The table below lists the mean nearest-neighbour distance and work function of 17 films with (111) faces, all calculated with PBEsol in SIESTA.

| crystal | crystal structure | film | mean nearest-neighbour distance (Å) | work function (eV) |
|---|---|---|---|---|
| PdSe2(111) | Pa-3 | 10.9 Å | 2.53 | 5.45 |
| CuAu3(111) | Cu3Au type | 9.2 Å | 2.76 | 5.11 |
| PdRu2(111) | – | 13 Å, Pd at the surface | 2.61 | 4.96 |
| Ni2Cu3Ag3(111) | – | 8 Å, Ag at the surface | 2.46 | 4.95 |
| Ru(111) | – | 13 Å, Ru at the surface | 2.61 | 4.94 |
| Ni(111) | fcc | 18.0 Å | 2.44 | 4.92 |
| Au(111) | bcc | 3.7 Å | 2.70 | 4.73 |
| In2Au(111) | antifluorite | 15.1 Å | 2.85 | 3.94 |
| Cd(111) | – | 13 Å, Cd at the surface | 3.08 | 3.93 |
| In2Pt(111) | antifluorite | 11.2 Å | 2.75 | 3.92 |
| Cd3Sn2(111) | – | 13 Å, Sn at the surface | 3.07 | 3.79 |
| LaMgPt2(111) | – | 9 Å, Pt at the surface | 2.77 | 3.65 |
| Sn(111) | fcc | 8.4 Å | 3.18 | 3.60 |
| Nb(111) | bcc | 12.3 Å | 2.71 | 3.39 |
| LiCd(111) | Fd-3m | 3.8 Å | 2.77 | 3.28 |
| Ca3Y2Cd15(111) | – | 13 Å, Y at the surface | 3.12 | 3.20 |
| CaCd3(111) | – | 13 Å, Ca at the surface | 3.13 | 2.96 |

Crystals with a larger mean nearest-neighbour distance tend to have a smaller work function, though this is a tendency and not a strict rule. For In2Au(111) and Nb(111) the rule breaks down. The mean nearest-neighbour distance is 2.85 Å for In2Au(111) and 2.71 Å for Nb(111), while the work function is 3.94 eV for In2Au(111) and 3.39 eV for Nb(111), so the work function of In2Au(111) is larger. CuAu3(111) and Ni(111) are another exception: CuAu3(111) has the larger mean nearest-neighbour distance (2.76 Å against 2.44 Å), yet its work function is larger (5.11 eV against 4.92 eV). The mean work function is 3.43 eV among the 5 crystals that contain cadmium and 4.46 eV among the rest. The mean nearest-neighbour distance barely differs between CuAu3(111) (2.76 Å) and In2Pt(111) (2.75 Å). The work function does: 5.11 eV against 3.92 eV.